# Calculated electronic permittivity, linear thermal expansion coefficient at 300 K, mean nearest-neighbour distance and Young's modulus of crystals that contain lithium

The following table gathers 11 crystals that contain lithium, together with their electronic permittivity, linear thermal expansion coefficient at 300 K, mean nearest-neighbour distance and Young's modulus as calculated at the PBEsol level in VASP.

| crystal | structure | electronic relative permittivity | linear thermal expansion at 300 K (×10⁻⁶/K) | mean nearest-neighbour distance (Å) | Young's modulus (GPa) |
|---|---|---|---|---|---|
| K4Li4TeS3 | I4mm | 4.0 | 29.4 | 2.7650 | 40.1 |
| K4Li4Se3S | I4mm | 4.0 | 27.8 | 2.7891 | 41.8 |
| K2Li2SeS | Imma | 3.9 | 27.7 | 2.7641 | 43.3 |
| NaLi3Te2 | Pn-3m | 4.8 | 26.1 | 2.9041 | 34.5 |
| NaLi7Se4 | P-43m | 4.3 | 24.4 | 2.5981 | 54.6 |
| Li8Se3S | Pm-3m | 4.3 | 23.1 | 2.5132 | 67.9 |
| NaLi2Y3S6 | C2/m | 5.9 | 21.8 | 2.7034 | 79.4 |
| LiI | wurtzite | 3.3 | 19.0 | 2.7426 | 12.4 |
| LiBr | zinc blende | 2.8 | 18.6 | 2.5144 | 16.7 |
| NaLi2Rh3O6 | C2/m | 7.2 | 16.0 | 2.0776 | 154.5 |
| Na2LiRh3O6 | C2/m | 6.9 | 15.2 | 2.1114 | 167.3 |

The linear thermal expansion coefficient at 300 K ranges from 15.2 ×10⁻⁶/K for Na2LiRh3O6 up to 29.4 ×10⁻⁶/K for K4Li4TeS3. As a rule, though not without exceptions, the crystals whose linear thermal expansion coefficient at 300 K is larger are also those whose mean nearest-neighbour distance is larger. You can see an exception in K4Li4TeS3 and NaLi3Te2: K4Li4TeS3 has the larger linear thermal expansion coefficient at 300 K of the two, 29.4 ×10⁻⁶/K compared with 26.1 ×10⁻⁶/K, and still its mean nearest-neighbour distance (2.7650 Å) is smaller than that of NaLi3Te2 (2.9041 Å). Compare also NaLi7Se4 with LiI. Although NaLi7Se4 has the larger linear thermal expansion coefficient at 300 K, 24.4 ×10⁻⁶/K as opposed to 19.0 ×10⁻⁶/K, the mean nearest-neighbour distance of NaLi7Se4 is smaller: 2.5981 Å against 2.7426 Å for LiI. Grouping the crystals gives the following means for the linear thermal expansion coefficient at 300 K: 28.3 ×10⁻⁶/K for the 3 that contain potassium, and 20.5 ×10⁻⁶/K for the remainder.